### Change in volume per atom and distance to the site's neighbours of point defects in crystals that contain sulfur

For 6 point defects in crystals that contain sulfur, the change in volume per atom and distance to the site's neighbours were calculated with optB86b-vdW using VASP 6.6.1, and the results are collected in the table.

```
crystal    crystal structure                                                                defect  change in volume (%)  mean distance to neighbours (Å)
SnS2               CdI2 type                                            Re-doped, cell of 27 atoms                 −1.81                           2.4135
TiMoS4                 P-6m2                                                                25% Nb                  0.48                           2.4498
WS2                 P6_3/mmc  Mo-doped, +2.4% biaxial strain in the (0001) plane, cell of 24 atoms                 −0.06                           2.4283
Ni3S4                  Fd-3m                                                              8.33% Fe                 −0.62                           2.1047
PtS2               CdI2 type                                                              8.33% Sb                 −0.27                           2.6290
Hf2TeSe2S               P3m1  Br-doped, +1.2% biaxial strain in the (0001) plane, cell of 24 atoms                  0.90                           2.8133
```

A larger distance to the site's neighbours tended to go with a larger change in volume per atom in this set. The tendency did not hold for Re-doped SnS2 and Ni3S4 with 8.33% Fe. Although the distance to the site's neighbours of Re-doped SnS2 was larger (2.4135 Å, compared with 2.1047 Å), its change in volume per atom came out smaller (−1.81 %, compared with −0.62 %). Re-doped SnS2 and Mo-doped WS2 had nearly the same distance to the site's neighbours (2.4135 Å and 2.4283 Å) but a clearly different change in volume per atom: −1.81 % against −0.06 %. The change in volume per atom ranged from −1.81 % for Re-doped SnS2 to 0.90 % for Br-doped Hf2TeSe2S, so these two crystals had the smallest and the largest change in volume per atom in the set.